Calculation setup: SevenNet-l3i5, code SevenNet 0.13.0. The table gives Debye temperature and lattice parameter a for 16 crystals of space group P4/mmm that contain fluorine.

| crystal | elastic Debye temperature (K) | a (Å) |
|---|---|---|
| Al2GaF9 | 658.75 | 3.704 |
| RbNb4O5F | 481.41 | 4.220 |
| RbKMg2F6 | 475.75 | 4.091 |
| NaNb4O5F | 448.95 | 4.194 |
| NbSF2 | 418.55 | 4.177 |
| Nb4TlO5F | 396.36 | 4.213 |
| RbKZn2F6 | 388.18 | 4.156 |
| NbSeF2 | 376.23 | 4.184 |
| NbTeF2 | 318.46 | 4.226 |
| TaTeF2 | 285.12 | 4.172 |
| NaCuF2 | 266.31 | 3.257 |
| NbSe2F | 261.20 | 5.015 |
| Sr2AsF | 250.26 | 5.076 |
| CdPbF4 | 232.25 | 4.052 |
| Cs2HgPbF6 | 199.70 | 4.821 |
| Ag2ClF | 106.31 | 3.848 |

Sorted by Debye temperature, the lattice parameter a values are scattered without a clear pattern. Debye temperature ranges from 106.31 K for Ag2ClF to 658.75 K for Al2GaF9. With Debye temperature at 266.31 K and 261.20 K, NaCuF2 and NbSe2F are almost equal there, yet their lattice parameter a differs: 3.257 Å against 5.015 Å.

These results don't establish that all the crystals can be made. A few exist only on paper.